Crystals that contain fluorine compared by band gaps

This table gives calculated band gaps of 8 crystals that contain fluorine. The calculations were done with LDA in VASP. The calculations start from structures that had already been relaxed with PBE+D3(BJ). The mean atomic masses were not computed but derived from the formulas.

\begin{tabular}{lrr}
\hline
crystal & band gap (eV) & mean atomic mass (u) \\
\hline
ZrHfF8 (P2) & 5.64 & 42.17 \\
Ag5I2F3 (Immm) & 0.00 & 85.01 \\
Ta2PtP3F3 (Cm) & 0.49 & 78.54 \\
CdHgH3F (Amm2) & 0.94 & 55.84 \\
SrCa2SnF8 (P4mm) & 3.63 & 36.54 \\
TaSbF8 (P2/m) & 2.26 & 45.47 \\
CaGeF4 (P4/nmm) & 4.08 & 31.45 \\
TiBr2F2 (Cmmm) & 0.36 & 49.13 \\
\hline
\end{tabular}

No crystal in the table exceeds the band gap of ZrHfF8, 5.64 eV, and none falls below that of Ag5I2F3, 0.00 eV. Crystals with larger band gaps mostly have lower mean atomic masses. ZrHfF8 and SrCa2SnF8 go against this. ZrHfF8 has the larger band gap (5.64 eV against 3.63 eV), yet its mean atomic mass, 42.17 u, is higher than that of SrCa2SnF8, 36.54 u.

Not every crystal here is known to exist outside calculations, and this kind of calculation does not show which ones can be made.